# Minimum direct gaps of crystals of three elements

The minimum direct gaps given here for 8 crystals of three elements are calculated values (PBEsol, GPAW). Structural relaxation was carried out beforehand with PBE. Unlike the other columns, the mean atomic mass was derived from the formula.

```json
[
  {"crystal": "ScCoTe", "structure": "half-Heusler", "mean atomic mass (u)": 77.2, "minimum direct gap (eV)": 1.19},
  {"crystal": "K5LiF6", "structure": "P-3m1", "mean atomic mass (u)": 26.4, "minimum direct gap (eV)": 5.83},
  {"crystal": "Mn2SO", "structure": "R-3m", "mean atomic mass (u)": 39.5, "minimum direct gap (eV)": 0.96},
  {"crystal": "AlInO3", "structure": "Cm", "mean atomic mass (u)": 38.0, "minimum direct gap (eV)": 1.95},
  {"crystal": "Ga4AsP3", "structure": "Amm2", "mean atomic mass (u)": 55.8, "minimum direct gap (eV)": 1.08},
  {"crystal": "Al3GaO6", "structure": "R-3", "mean atomic mass (u)": 24.7, "minimum direct gap (eV)": 4.56},
  {"crystal": "ZrTiO4", "structure": "I-4m2", "mean atomic mass (u)": 33.8, "minimum direct gap (eV)": 2.36},
  {"crystal": "GaTlSe2", "structure": "I222", "mean atomic mass (u)": 108.0, "minimum direct gap (eV)": 0.51}
]
```

The minimum direct gap tends to decrease as the mean atomic mass increases: crystals whose mean atomic mass is higher mostly have a smaller minimum direct gap. ScCoTe and Mn2SO do not follow this trend. ScCoTe has the higher mean atomic mass (77.2 u against 39.5 u), but its minimum direct gap is larger (1.19 eV against 0.96 eV).